This table gives Poisson's ratio, Debye temperature, Young's modulus and bulk modulus for 9 crystals of three elements. The values are not measured. They were calculated with MACE-MPA-0, using MACE.

```
crystal	structure	Poisson's ratio	elastic Debye temperature (K)	Young's modulus (GPa)	bulk modulus (GPa)
Fe2Co3Pt	Cmmm	0.39	314.6	140.2	205.1
GeSn3Pb4	Cm	0.38	105.6	21.3	30.4
CoNi4Si10	R-3m	0.35	483.0	151.1	173.6
Al2CoCu	Heusler	0.34	461.3	162.5	166.4
FeCo2Ni	P3m1	0.33	415.6	177.5	175.0
FeNi2Pt	Cmmm	0.32	375.2	219.8	207.9
MgCdO2	P4/mmm	0.30	479.2	165.2	137.5
Ga3InSb4	Pmm2	0.29	219.3	60.0	46.9
ZnSn4Te5	I4/mmm	0.28	182.3	48.1	36.5
```

FeNi2Pt has the highest Young's modulus, 219.8 GPa. GeSn3Pb4 has the lowest, 21.3 GPa. In general, the Young's modulus is higher where the bulk modulus is higher, although there are exceptions. Compare Fe2Co3Pt and MgCdO2. Fe2Co3Pt has the higher bulk modulus, 205.1 GPa against 137.5 GPa. Its Young's modulus, however, is lower: 140.2 GPa against 165.2 GPa. For the 3 crystals that contain nickel, the mean Young's modulus is 182.8 GPa, compared with 99.5 GPa for the others.